This table holds the maximum gap near the Fermi level and change in volume per atom for 15 point defects in crystals that contain tellurium. None of it is measured: the numbers were computed with LDA, using VASP.

```
crystal      crystal structure                                             defect  max. gap near the Fermi level (eV)  change in volume (%)
ZnCd3Te2Se2               Cmm2                                           12.5% As                                0.40                -0.338
Cd6TeSe5                    R3                         Hg-doped, cell of 24 atoms                                0.29                 0.199
GaInTeSe                   R3m  14.3% I, −1.5% biaxial strain in the (0001) plane                                0.31                -0.051
Mg5CdTe6                    C2                         Sb-doped, cell of 36 atoms                                0.38                 1.265
Cs2TeCl6                 Fm-3m                         Bi-doped, cell of 36 atoms                                2.10                -0.209
ZnCdTe2                  P-4m2                                             25% Ag                                0.76                -1.924
ZnTe               zinc blende                         Se-doped, cell of 32 atoms                                1.23                -1.281
Cd3Te2Se                  P31m                                             25% As                                0.25                -4.054
PbTe                 rock salt                                           6.25% Sb                                0.35                -0.445
Cd2TeSe                  P-4m2                          P-doped, cell of 32 atoms                                0.38                -2.193
Mg5Te3Se2                 R-3m                         Mn-doped, cell of 30 atoms                                0.24                -0.636
CdTe               zinc blende                         Hg-doped, cell of 32 atoms                                0.53                 0.094
Pb4Te2SeS                  R3m                                           6.25% Al                                0.26                -1.772
Al2CdTe4                   I-4                         Ag-doped, cell of 35 atoms                                1.52                -1.181
Cd4Te2SeS                 Pmm2                                           6.25% Ag                                0.27                -0.864
```

In this table, the maximum gap near the Fermi level and the change in volume per atom show no clear relation to each other. Of all the entries, Sb-doped Mg5CdTe6 has the largest change in volume per atom, at 1.265 %, and Cd3Te2Se with 25% As has the smallest, at -4.054 %.